Formation energy, density and volume per atom for a set of crystals of space group P3m1

VASP calculations with PBEsol gave the formation energy, density and volume per atom of the 10 crystals of space group P3m1 in the table. Unlike the other columns, the mean atomic mass is fixed by the formula alone.

| crystal | formation energy (eV/atom) | mean atomic mass (u) | density (g/cm³) | volume per atom (Å³) |
|---|---|---|---|---|
| ZrTiRuN3 | -1.15 | 47.03 | 7.694 | 10.2 |
| ZrHfSiO6 | -2.93 | 43.75 | 7.415 | 9.8 |
| GePb2S3 | -0.43 | 97.20 | 6.923 | 23.3 |
| La3ScO6 | -3.45 | 55.77 | 6.288 | 14.7 |
| Cd2Pb2SeS3 | -0.44 | 101.80 | 5.630 | 30.0 |
| Cd5HgSe2S4 | -0.52 | 87.40 | 5.564 | 26.1 |
| Si5Sn7 | 0.20 | 80.95 | 4.811 | 27.9 |
| Al2InSb2As | -0.15 | 81.20 | 4.666 | 28.9 |
| Al5InPN5 | -0.97 | 29.23 | 3.868 | 12.5 |
| Mg4TeSe3 | -1.11 | 57.72 | 3.445 | 27.8 |

Of all entries, Si5Sn7 reaches the highest formation energy, 0.20 eV/atom, while La3ScO6 has the lowest formation energy, -3.45 eV/atom. A higher formation energy generally goes with a larger volume per atom here, though not in every case. An exception: ZrTiRuN3 has a higher formation energy than La3ScO6 (-1.15 eV/atom against -3.45 eV/atom), yet its volume per atom is smaller (10.2 Å³ against 14.7 Å³).